For 9 films that contain selenium, ionisation energy and minimum direct gap were calculated with LDA in GPAW 26.7.0, and the table gives the results. The crystal structures were relaxed beforehand with r2SCAN.

| crystal | crystal structure | film | ionisation energy (eV) | minimum direct gap (eV) |
|---|---|---|---|---|
| MgPbTeSe(11-20) | R3m | 6.4 Å | 4.903 | 0.690 |
| Pb4Te2SeS(010) | C2/m | 4.4 Å | 4.854 | 1.454 |
| HgSe(110) | zinc blende | 6.5 Å | 5.519 | 0.605 |
| Cs2SeBr6(111) | Fm-3m | 12.3 Å | 6.352 | 1.872 |
| SnSeS(110) | Imma | 8.0 Å | 5.798 | 0.573 |
| Mg2SeS(100) | Pmmn | 7.5 Å | 5.494 | 1.357 |
| AgSbSe(010) | Pnma | 4.3 Å | 5.115 | 0.417 |
| Pb2TeSe(001) | C2/m | 14.5 Å | 4.221 | 0.561 |
| PbSe(001) | rock salt | 6.2 Å | 4.676 | 1.255 |

Ionisation energy ranges from 4.221 eV for Pb2TeSe(001) to 6.352 eV for Cs2SeBr6(111). Knowing the ionisation energy of a crystal here says little about its minimum direct gap.

Split by whether they contain lead, the crystals give mean ionisation energies of 4.663 eV for the 4 that do and 5.656 eV for the others. With ionisation energy 4.903 eV for MgPbTeSe(11-20) and 4.854 eV for Pb4Te2SeS(010), the two are close, yet their minimum direct gaps differ clearly: 0.690 eV against 1.454 eV.